## Results for crystals with the Heusler structure: lattice parameter a and degree of spin polarisation near the Fermi level

Below are the lattice parameter a and degree of spin polarisation near the Fermi level of 8 crystals with the Heusler structure. All values come from PBE calculations run in GPAW 26.7.0.

| crystal | a (Å) | degree of spin polarisation (%) |
|---|---|---|
| Li2MnSn | 6.4343 | 43.38 |
| Mn2AlW | 5.9019 | 77.04 |
| CdNi2Ru | 6.0555 | 56.87 |
| AgPd2Ru | 6.3432 | 52.35 |
| Mg2MnIn | 6.8324 | 46.21 |
| InCo2Ge | 6.0656 | 17.01 |
| NbMn2Al | 5.9992 | 97.45 |
| CdFeCo2 | 5.9618 | 59.71 |

In general, a higher degree of spin polarisation near the Fermi level goes with a smaller lattice parameter a in this table. The tendency does not hold for Mg2MnIn and InCo2Ge. Although Mg2MnIn has a higher degree of spin polarisation near the Fermi level (46.21 % against 17.01 %), its lattice parameter a is larger (6.8324 Å against 6.0656 Å). Across the table, NbMn2Al is at the top end of the degree of spin polarisation near the Fermi level range with 97.45 %, and InCo2Ge is at the bottom end with 17.01 %.